Below are density and formation energy for 10 crystals that contain zirconium. All numbers come from MACE-MPA-0 calculations run in MACE.

| crystal | structure | density (g/cm³) | formation energy (eV/atom) |
|---|---|---|---|
| ZrHf3C2N2 | P4mm | 11.531 | -1.4423 |
| ZrTaZnPd | P4mm | 10.623 | -0.1926 |
| Zr3HfNb2N6 | P3m1 | 8.530 | -1.5078 |
| Zr3Co2WSi3 | Amm2 | 7.851 | -0.7341 |
| Zr2HfNbO8 | Pmm2 | 7.064 | -3.2878 |
| Zr2HfGe3O9 | P-3m1 | 5.409 | -2.3220 |
| ZrHfTi2O8 | C222 | 5.169 | -3.3885 |
| ZrTi2GeO8 | I-42m | 5.038 | -2.8543 |
| ZrTiSi4 | F222 | 4.562 | -0.5114 |
| ZrSi2N4 | I-42d | 4.468 | -1.0986 |

Of all entries, ZrHf3C2N2 has the highest density (11.531 g/cm³) and ZrSi2N4 the lowest (4.468 g/cm³). Within this set, the density cannot be read off from the formation energy. Averaged over the 3 crystals that contain titanium, the density is 4.923 g/cm³, against 7.925 g/cm³ for the rest.